A table of mean nearest-neighbour distance and band gap for films that contain oxygen

Below are 12 films that contain oxygen with their mean nearest-neighbour distance and band gap, calculated with PBE using VASP 6.6.1.

| crystal | crystal structure | film | mean nearest-neighbour distance (Å) | band gap (eV) |
|---|---|---|---|---|
| LiNO2(110) | Imm2 | 13.9 Å | 1.5044 | 2.047 |
| Ta2Se2O3(010) | – | 13 Å, Se at the surface | 2.1236 | 0.000 |
| Ag2PdO2(010) | Immm | 6.8 Å | 2.1473 | 0.000 |
| SiO2(0001) | P3_121 | 11.0 Å | 1.6035 | 3.644 |
| LaOF(110) | half-Heusler | 6.1 Å | 2.4176 | 3.334 |
| Nb2O5(010) | Pmmn | 6.5 Å | 1.8700 | 1.962 |
| SrZrO3(001) | Pnma | 11.7 Å | 2.1315 | 3.766 |
| AlGaAg2O4(11-20) | P-3m1 | 4.5 Å | 1.9040 | 1.179 |
| SnO2(001) | I4_1/amd | 15.6 Å | 2.0887 | 0.000 |
| Gd2O3(0001) | P-3m1 | 6.0 Å | 2.3298 | 2.882 |
| ZrHfO4(010) | Pmmn | 3.6 Å | 1.9926 | 3.689 |
| Si3GeO8(010) | Cmmm | 9.1 Å | 1.7675 | 2.147 |

Compare Ta2Se2O3(010) and SrZrO3(001). Their mean nearest-neighbour distance is nearly equal, 2.1236 Å and 2.1315 Å, while their band gap clearly differs, 0.000 eV and 3.766 eV. There is no obvious link between the mean nearest-neighbour distance and the band gap here.